### Longitudinal speed of sound, minimum optical phonon frequency and maximum zone-centre phonon frequency without LO shift for crystals of space group P6_3/mmc that contain tellurium

Calculated values (PBEsol, VASP) of the longitudinal speed of sound, minimum optical phonon frequency and maximum zone-centre phonon frequency without LO shift are listed for 6 crystals of space group P6_3/mmc that contain tellurium.

```
crystal  longitudinal speed of sound (km/s)  min. optical phonon at Γ (cm⁻¹)  max. phonon at Γ, no LO shift (cm⁻¹)
KLiTe                                 3.474                             54.0                                 339.9
KCuTe                                 3.648                             41.9                                 188.2
LiTaTe2                               3.564                             31.6                                 347.8
KAuTe                                 2.882                             28.9                                 129.4
RbAuTe                                2.727                             28.9                                 117.6
InAuTe                                2.398                            -47.4                                 138.8
```

The maximum zone-centre phonon frequency without LO shift is highest for LiTaTe2 (347.8 cm⁻¹) and lowest for RbAuTe (117.6 cm⁻¹). The maximum zone-centre phonon frequency without LO shift tends to be higher where the longitudinal speed of sound is higher. KCuTe and KLiTe go against this. KCuTe has the higher longitudinal speed of sound (3.648 km/s against 3.474 km/s), yet its maximum zone-centre phonon frequency without LO shift is lower: 188.2 cm⁻¹ against 339.9 cm⁻¹. For the 3 crystals that contain gold, the maximum zone-centre phonon frequency without LO shift averages 128.6 cm⁻¹. For the remaining crystals it averages 292.0 cm⁻¹. Imaginary phonon frequencies appear in the table as negative values. A structure with such a frequency is not stable in the form computed.